# Calculated elastic constant C11, minimum optical phonon frequency, elastic constant C12 and maximum zone-centre phonon frequency without LO shift of crystals of space group P-6m2

We calculated elastic constant C11, minimum optical phonon frequency, elastic constant C12 and maximum zone-centre phonon frequency without LO shift for 11 crystals of space group P-6m2 with MACE-MPA-0. MACE 0.3.16 was used for all runs. The results are listed below.

| crystal | C11 (GPa) | min. optical phonon at Γ (cm⁻¹) | C12 (GPa) | max. phonon at Γ, no LO shift (cm⁻¹) |
|---|---|---|---|---|
| WMo3N4 | 693.8 | 102.93 | 308.28 | 620.8 |
| NiRu5 | 588.0 | 81.60 | 187.82 | 234.5 |
| AlGaIn2O6 | 255.0 | 86.29 | 135.37 | 685.1 |
| AlGaIn2O4 | 243.5 | 27.67 | 98.59 | 585.5 |
| NiPd2RuGe2 | 229.3 | 37.32 | 201.18 | 222.5 |
| Cr3Fe3Sn2 | 209.8 | 84.34 | 100.50 | 256.0 |
| MnZnAl9Mo | 116.7 | -80.15 | 79.59 | 302.1 |
| Na2LiSbO4 | 95.7 | 95.88 | 89.01 | 789.5 |
| Ba2Hf2Te3Se3 | 56.5 | -50.60 | 31.38 | 188.0 |
| Ca3NbAs2C | 35.5 | 41.47 | 66.20 | 395.7 |
| Ba6GeTeN2 | 33.6 | -43.98 | 14.85 | 346.3 |

The elastic constant C11 ranges from 33.6 GPa for Ba6GeTeN2 to 693.8 GPa for WMo3N4. Crystals with a higher elastic constant C12 mostly have a higher elastic constant C11 as well. NiPd2RuGe2 and AlGaIn2O6 go against this tendency. NiPd2RuGe2 has the higher elastic constant C12 of the two (201.18 GPa against 135.37 GPa). Yet its elastic constant C11 is lower: 229.3 GPa against 255.0 GPa.

The table lists phonon frequencies. A negative entry marks an imaginary frequency. Such a frequency shows that the structure is not stable in this form.